For 9 crystals of space group Pnma that contain oxygen, we calculated the mean nearest-neighbour distance, band gap, density and formation energy with PBE, using the unnamed plane-wave code, and the results are collected in the table below. Calculations with PBE generally underestimate band gaps compared with measured ones. PBE usually gives volumes slightly larger than measured ones, and so densities that are slightly too low.

\begin{tabular}{lrrrr}
\hline
crystal & mean nearest-neighbour distance (Å) & band gap (eV) & density (g/cm³) & formation energy (eV/atom) \\
\hline
Na2O & 2.371 & 1.8 & 2.5 & -1.1369 \\
SrHgO2 & 2.308 & 0.5 & 8.1 & -1.5139 \\
SrMgO2 & 2.144 & 3.5 & 4.2 & -2.6111 \\
SrZnO2 & 2.133 & 2.1 & 5.4 & -2.0733 \\
NaCaAsO4 & 1.901 & 3.7 & 3.2 & -2.1038 \\
NaCdAsO4 & 1.894 & 2.2 & 4.5 & -1.4591 \\
MgSiO3 & 1.853 & 5.5 & 4.0 & -2.5830 \\
TiO2 & 1.840 & 3.0 & 2.6 & -3.0438 \\
SnSeO5 & 1.734 & 0.0 & 3.9 & -0.8128 \\
\hline
\end{tabular}

The values of the mean nearest-neighbour distance span from 1.734 Å, found for SnSeO5, to 2.371 Å, found for Na2O. Across these crystals, knowing the mean nearest-neighbour distance says little about the density.